The table below lists the change in volume per atom and distance to the site's neighbours of 8 point defects in crystals that contain hafnium, all calculated with MACE-MPA-0 in MACE 0.3.16.

| crystal | crystal structure | defect | change in volume (%) | mean distance to neighbours (Å) |
|---|---|---|---|---|
| HfRh3 | Cu3Au type | Ti-doped, cell of 32 atoms | -0.9 | 2.74 |
| HfSiO4 | Cmmm | 6.25% Cl | 6.0 | 2.45 |
| HfC | rock salt | Zr-doped, cell of 32 atoms | 0.3 | 2.34 |
| ScHfCN | R3m | 14.3% O | -0.3 | 2.34 |
| Zr3HfNb2N6 | P-6m2 | 8.33% Sn | 0.5 | 2.33 |
| HfTi3O8 | P2 | 6.25% F | 1.3 | 2.17 |
| Hf3N2O3 | Cmcm | 12.5% C | 0.3 | 2.15 |
| HfSiC2 | Cm | Sc-doped, −1.5% biaxial strain in the (11-20) plane, cell of 32 atoms | 0.0 | 2.14 |

The distance to the site's neighbours does not follow the change in volume per atom in any clear way across these crystals. Among these crystals, Sc-doped HfSiC2 has the smallest distance to the site's neighbours, 2.14 Å, while Ti-doped HfRh3 has the largest distance to the site's neighbours, 2.74 Å.